### Crystals of two elements and their Young's modulus and elastic constant C11

In this section we compare 12 crystals of two elements. With SevenNet-0 in SevenNet, we calculate their Young's modulus and elastic constant C11, which the table lists.

```
crystal               Young's modulus (GPa)  C11 (GPa)
PdTe (NiAs type)                      19.17        100
MoB2 (P6/mmm)                        119.91        459
ZnCu (CsCl type)                      40.06        118
InGe (zinc blende)                    33.67         53
Al2Ni (antifluorite)                 115.32        189
CoW (WC type)                        184.24        429
NiPd3 (Cu3Au type)                   157.80        226
CoRh (WC type)                       151.40        213
ZrGe (rock salt)                      81.16        216
KPb2 (cubic Laves)                    22.87         31
Al2Fe5 (R-3m)                        140.53        222
NaBi2 (cubic Laves)                   12.71         29
```

As a rule, the table shows a higher Young's modulus for crystals whose elastic constant C11 is higher. Compared with NiPd3, MoB2 goes against the trend. It has a higher elastic constant C11, 459 GPa instead of 226 GPa, and still its Young's modulus of 119.91 GPa is lower than the 157.80 GPa of NiPd3.

The Young's modulus ranges from 12.71 GPa for NaBi2 up to 184.24 GPa for CoW. With an elastic constant C11 of 213 GPa for CoRh and 216 GPa for ZrGe, the two crystals are almost equal in this respect, yet the Young's modulus is 151.40 GPa for CoRh and 81.16 GPa for ZrGe.